We calculated the distance to the site's neighbours and change in volume per atom of 9 point defects in crystals that contain silicon. The method was PBE, and the program was GPAW.

```
crystal  crystal structure                                                                defect  mean distance to neighbours (Å)  change in volume (%)
SiGeO4                  C2                                                               4.17% N                             1.71                 -0.66
BaAlSiH               P3m1  Ti-doped, +0.5% biaxial strain in the (0001) plane, cell of 36 atoms                             1.81                  0.27
SiSnC2                P3m1                                                              11.1% Bi                             2.30                  1.55
SiSn2C                P3m1                                                               11.1% N                             2.33                  0.27
SiGe3                 P3m1                                            In-doped, cell of 32 atoms                             2.56                  1.52
PdRuSi2             Pmn2_1                                                              12.5% Zn                             2.59                  0.93
Si5Ge                 P3m1                                                                10% In                             2.62                  4.64
WSi2                I4/mmm                                                              11.1% Ti                             2.63                  0.32
MoSiGe                I4mm                                            Sn-doped, cell of 27 atoms                             2.76                  1.81
```

The distance to the site's neighbours of Sn-doped MoSiGe is the largest in this set, at 2.76 Å. At the other end, SiGeO4 with 4.17% N has a distance to the site's neighbours of 1.71 Å. There is a tendency for change in volume per atom and distance to the site's neighbours to move in the same direction. Crystals with a larger change in volume per atom mostly show a larger distance to the site's neighbours. SiSnC2 with 11.1% Bi and WSi2 with 11.1% Ti run against this trend. SiSnC2 with 11.1% Bi has the larger change in volume per atom (1.55 % against 0.32 %). Yet its distance to the site's neighbours is smaller, at 2.30 Å against 2.63 Å.